The table below lists the volume per atom and maximum atomic spin moment of 17 crystals that contain barium, which I calculated with PBE in VASP. The mean atomic mass in the table is not a result of the calculations. It follows directly from the formula.

```
crystal,structure,mean atomic mass (u),volume per atom (Å³),max. spin moment of an atom (μB)
BaHfTi2O6,R32,51,12.50,0.70
BaZrNi10,P6/mmm,68,14.00,0.37
BaNi5As3,Cmcm,73,15.75,0.00
BaFeRhSi9,C2/c,46,16.92,0.00
BaNi9Sb5,P6_3/mmc,85,17.52,0.00
Ba3Ni4Si16,I4/mmm,48,17.60,0.00
BaFeRhGe9,C2/c,79,19.78,0.59
BaCoP,P2_13,76,20.92,0.00
Ba2Cr2CuP4,Ibam,63,21.75,0.00
BaMn4Sb12,Im-3,107,24.34,1.87
BaLa2V5,P6_3/mmc,84,24.56,1.50
Ba2AlCo2,C2,84,25.39,0.87
BaIn4Ni,Pmma,109,26.05,0.00
BaFeGe,Pnma,89,26.71,2.17
Ba3In2Fe3,P6_3/mmc,101,29.00,2.36
BaMnPbBi,Imm2,152,33.02,3.82
Ba4Fe2CuBi8,I-42m,160,33.65,2.73
```

Among the 5 crystals that contain nickel, the maximum atomic spin moment averages 0.07 μB. Among the others it averages 1.38 μB. As a rough rule, the larger the volume per atom, the larger the maximum atomic spin moment, with some exceptions. I would point to BaCoP and BaHfTi2O6 as a case that goes against this. Although BaCoP has the larger volume per atom (20.92 Å³, compared with 12.50 Å³), its maximum atomic spin moment (0.00 μB) is smaller than that of BaHfTi2O6 (0.70 μB). Here is another case that does not fit. Compared with BaFeRhGe9, BaIn4Ni has the larger volume per atom, 26.05 Å³ against 19.78 Å³, and still its maximum atomic spin moment is smaller: 0.00 μB as opposed to 0.59 μB.